The table covers 6 crystals that contain gallium. Each row gives minimum optical phonon frequency, effective electron mass, maximum zone-centre phonon frequency without LO shift and band gap as calculated with HSE06, using the unnamed plane-wave code.

| crystal | structure | min. optical phonon at Γ (cm⁻¹) | electron mass (mₑ) | max. phonon at Γ, no LO shift (cm⁻¹) | band gap (eV) |
|---|---|---|---|---|---|
| Ga4C3 | R-3m | 101.5 | 0.2 | 702 | 1.10 |
| GaIn4N5 | R-3m | 75.3 | 0.1 | 604 | 1.34 |
| AlGaS5 | I-4 | −146.8 | 0.6 | 484 | 2.84 |
| ScGaO3 | R-3c | −247.7 | 1.4 | 718 | 5.67 |
| Al4GaN5 | R-3m | 140.2 | 0.4 | 868 | 4.76 |
| GaAgO2 | R-3m | 81.2 | 0.4 | 675 | 2.03 |

The band gap and the effective electron mass mostly go together. A larger band gap usually comes with a larger effective electron mass. Compare GaIn4N5 with Ga4C3. The band gap is 1.34 eV for GaIn4N5 and 1.10 eV for Ga4C3. The effective electron mass is 0.1 mₑ and 0.2 mₑ. So GaIn4N5 has the larger band gap and yet the smaller effective electron mass.

Some frequencies in the table carry a minus sign. These are imaginary frequencies, and they show that the structure is not stable in this form.